For this screening we calculated the band gap, formation energy and volume per atom of 15 crystals that contain sulfur using PBEsol as implemented in VASP 6.6.1, and the results are collected in the table. One column, the mean atomic mass, is simply worked out from the formula rather than calculated.

| crystal | structure | mean atomic mass (u) | band gap (eV) | formation energy (eV/atom) | volume per atom (Å³) |
|---|---|---|---|---|---|
| Li2FeS3 | C2/m | 27.7 | 0.00 | -0.83 | 14.752 |
| LiCuS2 | Pnnm | 33.7 | 0.33 | -0.57 | 15.828 |
| Mg2Mn3AlS8 | R-3m | 35.5 | 0.00 | -0.87 | 17.483 |
| TaNbW2S8 | Cmm2 | 74.8 | 0.00 | -0.73 | 19.171 |
| AgSbSeS | R3m | 85.2 | 0.00 | -0.19 | 21.514 |
| Ta2S5 | Pmm2 | 74.6 | 0.00 | -0.64 | 22.040 |
| Mg2ZnHgS4 | I-42m | 55.4 | 1.69 | -0.95 | 22.280 |
| LuPb2AsS6 | P4/mmm | 85.7 | 0.00 | -0.37 | 23.872 |
| SnPb5S6 | C2/m | 112.3 | 0.00 | -0.53 | 25.309 |
| Hf4Te3SeS4 | R3m | 108.7 | 0.00 | -1.23 | 25.796 |
| Hg5Se4S | I-4m2 | 135.1 | 0.00 | -0.19 | 28.293 |
| Cd2Hg4Te3S3 | P3m1 | 125.5 | 0.00 | -0.25 | 29.617 |
| CdTe4S | Pmn2_1 | 109.1 | 0.00 | 0.08 | 30.840 |
| Pb4Te3S | Pm | 155.5 | 0.40 | -0.39 | 31.595 |
| Cs4SnTe2S2 | Cmm2 | 107.7 | 1.54 | -0.89 | 42.898 |

Sorting the table by mean atomic mass shows that the volume per atom mostly increases along with it, in the sense that a higher mean atomic mass tends to go with a larger volume per atom. Not every crystal fits, though. Hg5Se4S has a mean atomic mass of 135.1 u against 107.7 u for Cs4SnTe2S2, but its volume per atom, at 28.293 Å³, is smaller than the 42.898 Å³ of Cs4SnTe2S2. Take CdTe4S and Cs4SnTe2S2. Their mean atomic mass is almost the same, 109.1 u and 107.7 u, but the volume per atom comes out clearly different, 30.840 Å³ and 42.898 Å³. Among these crystals, Cs4SnTe2S2 has the largest volume per atom, at 42.898 Å³, while Li2FeS3 has the smallest volume per atom, at 14.752 Å³.